## Formation energy and effective hole mass of crystals that contain magnesium

The table lists the formation energy and effective hole mass of 18 crystals that contain magnesium, calculated with LDA in SIESTA.

```
crystal,formation energy (eV/atom),hole mass (mₑ)
MgZnW2O8 (P2),-2.712,2.1
Mg3ZnO4 (Cm),-2.812,2.1
Mg4AsBr4Cl (P-6),-1.560,1.8
Ba3MgO4 (Pm-3m),-2.660,0.8
MgGe2O4 (Imma),-2.060,0.7
Mg5SeS4 (R3m),-1.467,0.7
MgSnO2 (P4/nmm),-2.081,0.7
MgSn3O4 (Pmm2),-1.774,0.6
MgZn2CdS4 (P3m1),-0.976,0.6
MgPbSe2 (R3m),-0.713,0.6
Mg2Sn2SeS3 (Cm),-0.999,0.5
MgSe (wurtzite),-1.281,0.5
CaMgSe2 (C2/m),-1.620,0.4
Mg3Zn3TeSe3S2 (P31m),-0.923,0.4
MgMnTeSe (Pmm2),-0.402,0.4
Mg3Zn3Te5Se (P3m1),-0.544,0.3
MgZnTe2 (P3m1),-0.519,0.3
MgHgS2 (P6_3mc),-0.904,0.3
```

The highest formation energy in the table belongs to MgMnTeSe (-0.402 eV/atom), the lowest to Mg3ZnO4 (-2.812 eV/atom). The effective hole mass and the formation energy broadly move in opposite directions: where the effective hole mass is larger, the formation energy is mostly lower. One counterexample is MgZn2CdS4, whose effective hole mass of 0.6 mₑ is larger than that of CaMgSe2 (0.4 mₑ), although its formation energy, -0.976 eV/atom, is higher than the -1.620 eV/atom of CaMgSe2. Likewise, the formation energy of Mg4AsBr4Cl is higher than that of MgGe2O4 (-1.560 eV/atom and -2.060 eV/atom), even though Mg4AsBr4Cl has a larger effective hole mass (1.8 mₑ and 0.7 mₑ). A mean formation energy of -2.350 eV/atom is found for the 6 crystals that contain oxygen, against -0.992 eV/atom for all other entries.